### Table of formation energy and effective hole mass for crystals of space group C2/m

The values below are calculated, not measured. They give the formation energy and effective hole mass of 11 crystals of space group C2/m, from r2SCAN runs in VASP 6.6.1.

```
crystal,formation energy (eV/atom),hole mass (mₑ)
SrCaZn4P4,-0.828,0.2
YSc4AlIn2N8,-1.418,0.5
Y6Sc4GaInN12,-1.658,0.5
LaAlAu2O4,-2.094,0.6
HfGe3O8,-2.310,1.5
HfSn3O8,-2.385,1.6
Ti2SiGeO8,-2.838,1.7
HfSi3O8,-3.025,1.5
ZrHfTi2O8,-3.431,2.0
ScTaO4,-3.480,7.0
ZrO2,-3.713,4.1
```

In most cases, a crystal with a larger effective hole mass has a lower formation energy. This is a tendency, not a law. Among the departures from this tendency is HfSn3O8. Its effective hole mass of 1.6 mₑ exceeds the 1.5 mₑ of HfSi3O8, whereas its formation energy (-2.385 eV/atom) is higher than the -3.025 eV/atom found for HfSi3O8.